## Crystals of the Cu3Au type compared by mean nearest-neighbour distance, Young's modulus and bulk modulus

Here we collect calculated mean nearest-neighbour distance, Young's modulus and bulk modulus for 11 crystals of the Cu3Au type. The calculations used PBEsol and were run in VASP 6.6.1.

| crystal | mean nearest-neighbour distance (Å) | Young's modulus (GPa) | bulk modulus (GPa) |
|---|---|---|---|
| Sr3Li | 3.9971 | 12.63 | 12.2 |
| AlIn3 | 3.2164 | 17.08 | 48.8 |
| MgCd3 | 3.0756 | 34.44 | 57.2 |
| SrLa3 | 3.7459 | 34.96 | 23.3 |
| Mg3Bi | 3.2262 | 40.40 | 43.3 |
| Al3Ag | 2.8525 | 64.61 | 91.5 |
| La3Sn | 3.4995 | 68.83 | 48.5 |
| MnCu3 | 2.5706 | 144.93 | 146.4 |
| NbPt3 | 2.7925 | 243.90 | 281.1 |
| TiNi3 | 2.5158 | 274.70 | 213.5 |
| Co3Ir | 2.5089 | 376.91 | 226.9 |

Looking at the mean nearest-neighbour distance column, the largest value is 3.9971 Å for Sr3Li and the smallest is 2.5089 Å for Co3Ir. Crystals with a higher bulk modulus mostly have a smaller mean nearest-neighbour distance, though this is a tendency and not a strict rule. NbPt3 and TiNi3 go against this trend. NbPt3 has the higher bulk modulus of the two (281.1 GPa against 213.5 GPa), yet its mean nearest-neighbour distance (2.7925 Å) is larger than that of TiNi3 (2.5158 Å).